The table lists the change in volume per atom and distance to the site's neighbours of 12 point defects in crystals that contain carbon. All values were calculated with PET-OMat-S in UPET 0.3.1.

```json
[
  {"crystal": "CaCO3", "crystal structure": "R-3c", "defect": "25% Cu", "change in volume (%)": -5.5, "mean distance to neighbours (Å)": 2.208},
  {"crystal": "SnC", "crystal structure": "I-4m2", "defect": "Ga-doped, −1.5% biaxial strain in the (001) plane, cell of 32 atoms", "change in volume (%)": -0.6, "mean distance to neighbours (Å)": 2.077},
  {"crystal": "ZrTa2C3", "crystal structure": "P-3m1", "defect": "N-doped, cell of 36 atoms", "change in volume (%)": -0.2, "mean distance to neighbours (Å)": 2.312},
  {"crystal": "Ti2CN", "crystal structure": "R-3m", "defect": "14.3% O", "change in volume (%)": -0.1, "mean distance to neighbours (Å)": 2.220},
  {"crystal": "SiGe5C2", "crystal structure": "R3m", "defect": "Al-doped, cell of 32 atoms", "change in volume (%)": 0.0, "mean distance to neighbours (Å)": 2.384},
  {"crystal": "Ta3AlC2", "crystal structure": "P6_3/mmc", "defect": "25% Zn", "change in volume (%)": 0.1, "mean distance to neighbours (Å)": 3.006},
  {"crystal": "Ta2CN", "crystal structure": "P3m1", "defect": "11.1% O, −3% biaxial strain in the (0001) plane", "change in volume (%)": 0.4, "mean distance to neighbours (Å)": 2.168},
  {"crystal": "Nb3P2C", "crystal structure": "R32", "defect": "Se-doped, cell of 24 atoms", "change in volume (%)": 0.9, "mean distance to neighbours (Å)": 2.561},
  {"crystal": "ZrHfC2", "crystal structure": "R-3m", "defect": "Cl-doped, cell of 64 atoms", "change in volume (%)": 1.3, "mean distance to neighbours (Å)": 2.523},
  {"crystal": "HfSiC2", "crystal structure": "R3m", "defect": "7.14% P, +2.25% biaxial strain in the (0001) plane", "change in volume (%)": 2.2, "mean distance to neighbours (Å)": 2.375},
  {"crystal": "Zr3Ta4C7", "crystal structure": "C2/m", "defect": "7.14% P", "change in volume (%)": 3.3, "mean distance to neighbours (Å)": 2.457},
  {"crystal": "LiC", "crystal structure": "Immm", "defect": "Ga-doped, cell of 32 atoms", "change in volume (%)": 4.7, "mean distance to neighbours (Å)": 1.792}
]
```

Ta3AlC2 with 25% Zn has the largest distance to the site's neighbours in the table, at 3.006 Å. Ga-doped LiC has the smallest, at 1.792 Å. No clear link between the distance to the site's neighbours and the change in volume per atom appears in this table. In distance to the site's neighbours, CaCO3 with 25% Cu and Ti2CN with 14.3% O hardly differ (2.208 Å and 2.220 Å). In change in volume per atom they differ clearly (−5.5 % and −0.1 %).